Table entries give the volume per atom, transverse speed of sound and Young's modulus for 9 crystals of space group Pm-3m. These values come from PBEsol calculations carried out in Quantum ESPRESSO.

| crystal | volume per atom (Å³) | transverse speed of sound (km/s) | Young's modulus (GPa) |
|---|---|---|---|
| Rb4IF3 | 32.51 | 1.6 | 22.50 |
| Rb4BrF3 | 28.49 | 1.7 | 26.94 |
| Rb4ClF3 | 26.34 | 1.8 | 29.93 |
| ScPb3S4 | 23.76 | 2.0 | 73.38 |
| Na4Cl3F | 20.19 | 2.7 | 42.21 |
| Na4IF3 | 19.91 | 2.3 | 39.01 |
| Ba3CdF8 | 17.76 | 2.0 | 57.77 |
| K3NaF4 | 17.36 | 2.8 | 50.60 |
| Sc3AlN4 | 10.57 | 6.3 | 404.38 |

Crystals with a larger volume per atom tend to have a lower transverse speed of sound. Na4Cl3F and Ba3CdF8 run against this tendency. Na4Cl3F has the larger volume per atom (20.19 Å³ against 17.76 Å³), yet its transverse speed of sound is higher (2.7 km/s against 2.0 km/s).